Table of density of states near the Fermi level, mean nearest-neighbour distance and density for crystals that contain rhenium

The density of states near the Fermi level, mean nearest-neighbour distance and density below were calculated for 11 crystals that contain rhenium with PBE, using CP2K. Unlike the other columns, the mean atomic mass is taken from the formula.

```
crystal                    DOS within 0.2 eV of the Fermi level (states/eV per atom)  mean atomic mass (u)  mean nearest-neighbour distance (Å)  density (g/cm³)
Re6GeSnC2 (P4/mmm)                                                             0.966                   133                               2.2222           15.874
InRe6GeC2 (P4/mmm)                                                             0.948                   133                               2.2192           15.880
CdRe6GeC2 (P4/mmm)                                                             0.914                   133                               2.2149           15.933
Re3As2S3 (P-62m)                                                               0.621                   101                               2.4357           10.213
BaReO3 (cubic perovskite)                                                      0.603                    74                               2.1926            9.289
ZnAlRe2Mo2 (Cm)                                                                0.568                   109                               2.6423           12.059
CrReS6 (P4/m)                                                                  0.460                    54                               2.1799            4.574
YRe2SiC (Cmcm)                                                                 0.441                   100                               2.2025           10.678
ZnRe2 (I4/mmm)                                                                 0.381                   146                               2.6274           16.640
Li4ReO4 (I4/m)                                                                 0.220                    31                               1.9096            5.082
ReWO6 (P4/mmm)                                                                 0.172                    58                               1.8803            7.139
```

- At 2.6423 Å, the mean nearest-neighbour distance of ZnAlRe2Mo2 is the largest in the table. At 1.8803 Å, that of ReWO6 is the smallest.
- In most cases, a crystal with a larger mean nearest-neighbour distance also has a higher mean atomic mass.
- Compare Re3As2S3 and CdRe6GeC2: the mean nearest-neighbour distance of Re3As2S3 is larger (2.4357 Å against 2.2149 Å), but its mean atomic mass is lower (101 u against 133 u).
- The mean nearest-neighbour distance of CdRe6GeC2 and of BaReO3 is almost equal, 2.2149 Å and 2.1926 Å, yet the mean atomic mass differs clearly, 133 u against 74 u.

The PBE densities are likely slightly too low, because PBE usually overestimates volumes a little.